Listed here are 7 crystals of three elements with their band gap, volume per atom and density, calculated with revPBE+D3(BJ) in SIESTA. The mean atomic mass follows directly from the formula and was not calculated.

\begin{tabular}{lrrrr}
\hline
crystal & mean atomic mass (u) & band gap (eV) & volume per atom (Å³) & density (g/cm³) \\
\hline
Ag2HgI4 (I-4) & 131.99 & 1.452 & 36.1 & 6.07 \\
Mg4As2Te (P-6m2) & 53.52 & 0.910 & 29.1 & 3.05 \\
GaAgSe2 (I-42d) & 83.88 & 0.494 & 25.2 & 5.52 \\
ZnPb3O4 (P4mm) & 93.87 & 1.353 & 18.0 & 8.64 \\
ZnSnN2 (P3m1) & 53.03 & 0.000 & 13.8 & 6.36 \\
Na3Li2F5 (R-3m) & 17.78 & 7.095 & 10.8 & 2.73 \\
AlInO3 (R3c) & 37.96 & 2.229 & 10.2 & 6.16 \\
\hline
\end{tabular}

At 36.1 Å³, the volume per atom of Ag2HgI4 is the largest in the set. The volume per atom of AlInO3 is the smallest, at 10.2 Å³. Where the mean atomic mass is higher, the volume per atom is usually larger too. For ZnPb3O4 and Mg4As2Te the order is not as expected. ZnPb3O4 has a higher mean atomic mass (93.87 u against 53.52 u) and a smaller volume per atom (18.0 Å³ against 29.1 Å³).